Calculations with LDA in SIESTA yield the maximum zone-centre phonon frequency without LO shift and minimum optical phonon frequency of 14 crystals that contain arsenic, which the table collects.

| crystal | max. phonon at Γ, no LO shift (cm⁻¹) | min. optical phonon at Γ (cm⁻¹) |
|---|---|---|
| K2ZnCdAs2 (P-6m2) | 246 | 13.2 |
| BAs (P6_3/mmc) | 835 | 21.8 |
| In3AgAs2Se2 (P-4m2) | 229 | 30.0 |
| SrIn2As2 (P6_3/mmc) | 218 | 30.1 |
| CaInAs (P6_3/mmc) | 229 | 32.5 |
| Al3AgAs2Se2 (P-4m2) | 403 | 33.5 |
| AlSbAs2 (P-4m2) | 325 | 38.5 |
| Ga3InAs4 (Amm2) | 262 | 46.4 |
| AlGaSbAs (P3m1) | 332 | 50.4 |
| SbAsTe2S (R3m) | 218 | 56.7 |
| AlBAs2 (R3m) | 641 | 86.7 |
| BiAs (R3m) | 144 | 89.2 |
| ScTaAl2As2 (F222) | 404 | 101.2 |
| OsAs2 (Pnnm) | 324 | 130.4 |

The table shows no clear relation between minimum optical phonon frequency and maximum zone-centre phonon frequency without LO shift. With 130.4 cm⁻¹, OsAs2 has the highest minimum optical phonon frequency of all, while the minimum optical phonon frequency of K2ZnCdAs2, 13.2 cm⁻¹, is the lowest in the table.